Below are 11 crystals of space group R-3 that contain tellurium with their volume per atom, band gap and lattice parameter c, as calculated using VASP with rev-vdW-DF2.

```
crystal   volume per atom (Å³)  band gap (eV)    c (Å)
FePTe3                  23.283          0.000  17.3086
SiSbTe3                 32.143          0.339  21.2723
MnPTe3                  24.575          0.000  17.9440
CdPTe3                  30.070          0.361  20.7246
CrSiTe3                 27.347          0.404  20.4076
NiPTe3                  23.931          0.000  17.3869
MoSn2Te6                29.805          0.000  17.1469
ZnPTe3                  28.238          0.490  20.7653
CrGeTe3                 27.839          0.167  20.3200
GePTe3                  28.739          0.000  20.5241
GeSbTe3                 32.404          0.000  20.9704
```

Volume per atom and lattice parameter c tend to rise together here, with some exceptions. Compare MoSn2Te6 with CrSiTe3. The volume per atom of MoSn2Te6 is larger (29.805 Å³ against 27.347 Å³), yet its lattice parameter c (17.1469 Å) is smaller than that of CrSiTe3 (20.4076 Å).